# Calculated substitution energy and change in volume per atom for gallium-doped crystals

The table lists substitution energy and change in volume per atom for 14 gallium-doped crystals. All values were calculated with PBEsol in VASP.

```
crystal      crystal structure                                                               defect  substitution energy (eV)  change in volume (%)
HfB2                    P6/mmm                                           Ga-doped, cell of 24 atoms                      3.22                  4.46
B2PN                       R3m                                           Ga-doped, cell of 52 atoms                      4.35                  2.74
C                      diamond  Ga-doped, +0.5% biaxial strain in the (111) plane, cell of 32 atoms                      7.70                  2.29
Mg4ZnO5                   R-3m                                           Ga-doped, cell of 40 atoms                      1.39                  1.31
HgZnTe2                 P6_3mc                                           Ga-doped, cell of 32 atoms                      0.77                  1.10
ZrTi2Pb3O9                P4mm                                           Ga-doped, cell of 30 atoms                      1.16                  0.67
AlNiCu                    I4mm                                           Ga-doped, cell of 27 atoms                      0.43                  0.20
AlIr                 CsCl type                                           Ga-doped, cell of 32 atoms                      1.11                  0.19
Al2Cu                     Immm                                           Ga-doped, cell of 27 atoms                      0.04                  0.03
Zn3Hg2Se3S2                R3m                                           Ga-doped, cell of 30 atoms                     −0.39                 −0.50
CdS                     I4/mmm    Ga-doped, +3% biaxial strain in the (001) plane, cell of 32 atoms                      0.04                 −0.57
ScInO3                     R3c                                           Ga-doped, cell of 40 atoms                     −0.45                 −1.48
In3SbAs2                    Cm                                           Ga-doped, cell of 24 atoms                     −0.12                 −1.68
SnSiO4                    Cmmm                                           Ga-doped, cell of 24 atoms                      0.61                 −2.07
```

Substitution energy and change in volume per atom tend to go together. Where the substitution energy is higher, the change in volume per atom is usually larger too. The tendency does not hold for Ga-doped SnSiO4 and Ga-doped Zn3Hg2Se3S2. The substitution energy is 0.61 eV for Ga-doped SnSiO4 and −0.39 eV for Ga-doped Zn3Hg2Se3S2. The change in volume per atom is −2.07 % for Ga-doped SnSiO4 and −0.50 % for Ga-doped Zn3Hg2Se3S2, so smaller for Ga-doped SnSiO4. The highest substitution energy in the table belongs to Ga-doped C. The lowest belongs to Ga-doped ScInO3. Two conventions apply. The defects are neutral, and atoms are exchanged with the pure elements.